**Calculated elastic constant C44, formation energy and volume per atom for crystals of space group F-43m**

Here we have 8 crystals of space group F-43m, and for each one the elastic constant C44, formation energy and volume per atom were calculated with PBEsol, using VASP 6.6.1.

```json
[
  {"crystal": "Li2CdIr", "C44 (GPa)": 49.7, "formation energy (eV/atom)": -0.03, "volume per atom (Å³)": 15.13},
  {"crystal": "AlCuAgPd", "C44 (GPa)": 87.2, "formation energy (eV/atom)": -0.34, "volume per atom (Å³)": 14.06},
  {"crystal": "TiSiO4", "C44 (GPa)": 33.9, "formation energy (eV/atom)": -2.96, "volume per atom (Å³)": 20.61},
  {"crystal": "CsRbPtI6", "C44 (GPa)": 8.0, "formation energy (eV/atom)": -1.02, "volume per atom (Å³)": 39.17},
  {"crystal": "TiAl2Ru", "C44 (GPa)": 120.1, "formation energy (eV/atom)": -0.56, "volume per atom (Å³)": 14.15},
  {"crystal": "ZrAl2Ru", "C44 (GPa)": 95.2, "formation energy (eV/atom)": -0.51, "volume per atom (Å³)": 15.68},
  {"crystal": "LiGaInPt", "C44 (GPa)": 43.5, "formation energy (eV/atom)": -0.55, "volume per atom (Å³)": 15.81},
  {"crystal": "HfAl2Ru", "C44 (GPa)": 103.3, "formation energy (eV/atom)": -0.49, "volume per atom (Å³)": 15.45}
]
```

On the whole, the larger the volume per atom, the lower the elastic constant C44, as a rule rather than without fail. An exception is ZrAl2Ru: its volume per atom is larger than that of Li2CdIr (15.68 Å³ against 15.13 Å³), yet its elastic constant C44 is higher (95.2 GPa against 49.7 GPa).